# Computed maximum gap near the Fermi level, maximum atomic spin moment and substitution energy: gallium-doped crystals

For 9 gallium-doped crystals, the maximum gap near the Fermi level, maximum atomic spin moment and substitution energy were calculated with PBEsol. The calculations were run in VASP, and the results are collected in the table.

```
crystal	crystal structure	defect	max. gap near the Fermi level (eV)	max. spin moment of an atom (μB)	substitution energy (eV)
HfTiO4	I-4m2	Ga-doped, −1.6% biaxial strain in the (001) plane, cell of 30 atoms	2.821	0.083	6.00
SiO2	C222_1	Ga-doped, cell of 36 atoms	5.301	0.145	5.78
Mg2SiSnO6	R3	Ga-doped, cell of 40 atoms	3.393	0.061	4.76
Zn2SiSnO6	P2_1/c	Ga-doped, cell of 40 atoms	2.015	0.071	4.47
SiGeO4	I-4	Ga-doped, cell of 30 atoms	4.479	0.149	2.29
Sc2Ge2O7	C2/m	Ga-doped, cell of 33 atoms	4.008	0.196	2.09
ZnSe	zinc blende	Ga-doped, cell of 32 atoms	0.973	0.208	1.35
Si2SnO6	C2	Ga-doped, cell of 36 atoms	3.284	0.135	1.16
SiCO4	P2_1	Ga-doped, cell of 24 atoms	5.198	0.223	-1.12
```

Among the listed crystals, the maximum atomic spin moment is largest for Ga-doped SiCO4, at 0.223 μB, and smallest for Ga-doped Mg2SiSnO6, at 0.061 μB. Maximum atomic spin moment and substitution energy tend to run in opposite directions: where the maximum atomic spin moment is larger, the substitution energy is mostly lower. An exception is found for Ga-doped HfTiO4 and Ga-doped Mg2SiSnO6: the maximum atomic spin moment of Ga-doped HfTiO4 is larger (0.083 μB against 0.061 μB), yet its substitution energy is higher (6.00 eV against 4.76 eV). Averaged over the 3 crystals that contain tin, the maximum atomic spin moment is 0.089 μB. For the remaining crystals, the average is 0.167 μB. Defect energies are for neutral defects, with atoms exchanged with the pure elements.